Computed maximum gap near the Fermi level and maximum atomic spin moment of point defects in crystals that contain oxygen

This table holds the maximum gap near the Fermi level and maximum atomic spin moment that I calculated for 9 point defects in crystals that contain oxygen. The calculations were done with LDA+U in SIESTA. For the structures, I used those obtained earlier by relaxation with PBEsol.

```
crystal   crystal structure                              defect  max. gap near the Fermi level (eV)  max. spin moment of an atom (μB)
TiO2                     C2           F-doped, cell of 24 atoms                               3.553                             0.461
MnFeC2O6                R-3           B-doped, cell of 40 atoms                               0.813                             4.650
NaMgVO4                Cmcm  V-on-Mg antisite, cell of 28 atoms                               2.073                             2.425
Na2Mn3O7                P-1           N-doped, cell of 24 atoms                               1.385                             2.967
ScAlO3                  R3m          Ti-doped, cell of 35 atoms                               2.109                             0.884
SrTiO3     cubic perovskite           V-doped, cell of 40 atoms                               1.336                             0.888
TiSnO4               Pmn2_1        Sn vacancy, cell of 23 atoms                               2.131                             0.672
BaSrTiO4               I4mm        Ba vacancy, cell of 34 atoms                               2.346                             0.176
MgZnO2                 P3m1          Cu-doped, cell of 32 atoms                               1.024                             0.550
```

Crystals with a larger maximum atomic spin moment mostly have a smaller maximum gap near the Fermi level. This does not hold for the V-on-Mg antisite in NaMgVO4 and Cu-doped MgZnO2. Although the V-on-Mg antisite in NaMgVO4 has the larger maximum atomic spin moment (2.425 μB against 0.550 μB), its maximum gap near the Fermi level of 2.073 eV is larger than that of Cu-doped MgZnO2, 1.024 eV.

I find the largest maximum gap near the Fermi level for F-doped TiO2 (3.553 eV) and the smallest for B-doped MnFeC2O6 (0.813 eV). The 4 crystals that contain titanium have a mean maximum gap near the Fermi level of 2.341 eV. The others have a mean of 1.481 eV.